We calculated the surface energy, mean nearest-neighbour distance and density of states near the Fermi level of 12 films with (100) faces that contain phosphorus with r2SCAN, using the unnamed plane-wave code, and collected the results in this table.

```
crystal         crystal structure    film  surface energy (J/m²)  mean nearest-neighbour distance (Å)  DOS within 0.2 eV of the Fermi level (states/eV per atom)
LaNi2P2(100)               I4/mmm   5.9 Å                  1.396                               2.3544                                                      0.799
AlIn2SbP2(100)               I4mm   7.4 Å                  0.378                               2.4983                                                      0.281
ThAgPO(100)                P4/nmm   5.9 Å                  1.578                               2.4108                                                      0.187
WP2(100)                     C2/m  11.1 Å                  1.638                               2.4114                                                      0.397
AlBP2(100)                   C2/m  17.7 Å                  0.852                               2.0112                                                      0.180
Cu2PS4(100)                 I-42m  13.3 Å                  0.328                               2.1046                                                      0.849
GaNi7P2(100)               I4/mmm   7.2 Å                  1.848                               2.2340                                                      0.606
NbPSe(100)                   Immm   8.6 Å                  1.236                               2.4574                                                      0.462
LaNiBP(100)                P4/nmm   8.1 Å                  1.204                               2.1504                                                      0.371
La5As4P(100)                 Immm   6.5 Å                  1.322                               3.0112                                                      0.480
TaNbAsP(100)                 Imm2   6.7 Å                  2.491                               2.4822                                                      0.566
CaZnNiP2(100)               I-4m2   3.9 Å                  0.746                               2.3633                                                      0.645
```

In this table, the density of states near the Fermi level and the mean nearest-neighbour distance don't seem to be related in any clear way. Among these, Cu2PS4(100) has the highest density of states near the Fermi level (0.849 states/eV per atom) and AlBP2(100) has the lowest density of states near the Fermi level (0.180 states/eV per atom).